The table below lists the density of states near the Fermi level, change in volume per atom and distance to the site's neighbours of 17 gold-doped crystals, calculated with PBEsol in the unnamed plane-wave code.

| crystal | crystal structure | defect | DOS within 0.4 eV of the Fermi level (states/eV per atom) | change in volume (%) | mean distance to neighbours (Å) |
|---|---|---|---|---|---|
| HfRu | Cmmm | Au-doped, −2% biaxial strain in the (110) plane, cell of 32 atoms | 0.391 | 0.7 | 2.98 |
| Ti2Pd | I4/mmm | Au-doped, cell of 27 atoms | 0.792 | 0.7 | 2.74 |
| Y3Pd4 | R-3 | Au-doped, cell of 28 atoms | 0.548 | 0.6 | 2.95 |
| ZrPd7As2 | I4/mmm | Au-doped, cell of 30 atoms | 0.457 | 0.7 | 2.84 |
| MoP | WC type | Au-doped, cell of 36 atoms | 0.377 | 1.2 | 2.53 |
| Al6Cu5Ir | Pmmm | Au-doped, cell of 24 atoms | 0.238 | 2.0 | 2.80 |
| PtMo3 | Pm-3n | Au-doped, cell of 32 atoms | 0.964 | 0.3 | 2.79 |
| Co3NiSi4 | R3 | Au-doped, cell of 32 atoms | 0.367 | 2.7 | 2.62 |
| Pt2Si | P31m | Au-doped, cell of 27 atoms | 0.141 | 0.6 | 2.81 |
| Fe3Ni4Pd3Pt2 | P2/m | Au-doped, cell of 24 atoms | 0.930 | 0.5 | 2.65 |
| Nb3Ir | Pm-3n | Au-doped, cell of 32 atoms | 0.803 | 0.4 | 2.90 |
| Th3Tl5 | Cmcm | Au-doped, cell of 32 atoms | 0.632 | -0.8 | 3.22 |
| Co3NiSi8 | Cmmm | Au-doped, cell of 24 atoms | 0.204 | 4.2 | 2.49 |
| TaIrSi | Pnma | Au-doped, cell of 24 atoms | 0.366 | 0.8 | 2.48 |
| HgPt5P | P4/mmm | Au-doped, cell of 28 atoms | 0.418 | 0.4 | 2.88 |
| InPd3 | I4/mmm | Au-doped, cell of 32 atoms | 0.511 | 0.5 | 2.83 |
| AlPd | P2_13 | Au-doped, cell of 32 atoms | 0.211 | 0.6 | 2.81 |

The change in volume per atom ranges from -0.8 % for Au-doped Th3Tl5 to 4.2 % for Au-doped Co3NiSi8. The change in volume per atom and the density of states near the Fermi level largely move against each other, and a lower density of states near the Fermi level is found mostly among the crystals whose change in volume per atom is larger.

Compare Au-doped MoP with Au-doped Pt2Si. The former has the larger change in volume per atom, 1.2 % against 0.6 %, but its density of states near the Fermi level is higher, 0.377 states/eV per atom against 0.141 states/eV per atom. Another departure from the trend appears with Au-doped Ti2Pd and Au-doped HgPt5P. Although the change in volume per atom of Au-doped Ti2Pd is larger (0.7 % compared with 0.4 % for Au-doped HgPt5P), its density of states near the Fermi level (0.792 states/eV per atom) is higher than that of Au-doped HgPt5P (0.418 states/eV per atom). A mean change in volume per atom of 2.5 % is found for the 3 crystals that contain nickel, compared with 0.6 % for all other entries.